Summary of formation energy, mean nearest-neighbour distance and density in crystals that contain niobium

For 16 crystals that contain niobium, we calculated the formation energy, mean nearest-neighbour distance and density with r2SCAN, using the unnamed plane-wave code, and collect the results here.

| crystal | formation energy (eV/atom) | mean nearest-neighbour distance (Å) | density (g/cm³) |
|---|---|---|---|
| Li2NbVO6 (P4/m) | −2.4825 | 1.9684 | 4.1 |
| TiNbO4 (I-4m2) | −3.0205 | 1.9963 | 4.6 |
| Ti3Nb3Al2C4 (P-3m1) | −0.8288 | 2.2633 | 5.6 |
| Ti3Nb3Si4 (Amm2) | −0.7958 | 2.5092 | 5.7 |
| Ti2TaNbAl4 (I4/mmm) | −0.3852 | 2.8175 | 6.1 |
| TaNbTe4Se4 (P2) | −0.4542 | 2.7213 | 6.9 |
| Nb2As3P (Cm) | −0.6399 | 2.5854 | 6.9 |
| LaNbAlPbO6 (P4_2/mmc) | −2.7881 | 2.0930 | 7.7 |
| NbIn (R-3m) | 0.2039 | 2.9405 | 8.3 |
| ZrNbRuC (P-6m2) | −0.4939 | 2.3642 | 8.4 |
| HfNb5B4 (P4/m) | −0.6622 | 2.2248 | 8.8 |
| NbAlRhRu (P4mm) | −0.6855 | 2.6132 | 9.2 |
| Ta2NbP3 (P-3m1) | −0.5626 | 2.5167 | 9.4 |
| TiTaNb2 (Heusler) | 0.0515 | 2.8462 | 9.7 |
| Ta2Nb3N5 (C2/m) | −1.1110 | 2.1561 | 11.0 |
| Ta5Nb (P2/m) | 0.0016 | 2.8502 | 15.3 |

Broadly, a higher formation energy goes with a larger mean nearest-neighbour distance in this set. Compare ZrNbRuC and NbAlRhRu: ZrNbRuC has the higher formation energy, −0.4939 eV/atom against −0.6855 eV/atom, yet its mean nearest-neighbour distance of 2.3642 Å is smaller than the 2.6132 Å found for NbAlRhRu. Here too the tendency fails, for HfNb5B4 and Ti3Nb3Si4. HfNb5B4 has the higher formation energy (−0.6622 eV/atom against −0.7958 eV/atom), and still its mean nearest-neighbour distance is smaller (2.2248 Å against 2.5092 Å for Ti3Nb3Si4). Mean formation energy: −2.7637 eV/atom for the 3 crystals that contain oxygen, −0.4894 eV/atom for the others.